## Crystals that contain silicon: effective electron mass and volume per atom

For 12 crystals that contain silicon, we calculated the effective electron mass and volume per atom with HSE06 in VASP 6.6.1, and the results are listed in the table.

```
crystal       structure  electron mass (mₑ)  volume per atom (Å³)
Cu2HgSiS4         I-42m                0.21                  19.5
Si3SnO8            P3m1                0.74                  19.3
SiO2              Fd-3m                0.60                  16.9
SiO2             C222_1                0.57                  15.6
Si3Sn3N8             Pm                0.32                  13.2
Si3Sn3N8             C2                0.29                  12.0
Cd4SiSnO8          P2/m                0.22                  11.9
Al2InSi3C3N3       P31m                0.36                  11.0
Ca2SiO4          I4/mmm                0.60                  10.6
Si3N4            P6_3/m                0.48                  10.3
Si3Ge3N8             C2                0.39                  10.3
Ti2SiGeO8         I-4m2                3.04                  10.0
```

The largest volume per atom in the table belongs to Cu2HgSiS4, at 19.5 Å³, and the smallest to Ti2SiGeO8, at 10.0 Å³. In this table there is no clear relation between effective electron mass and volume per atom.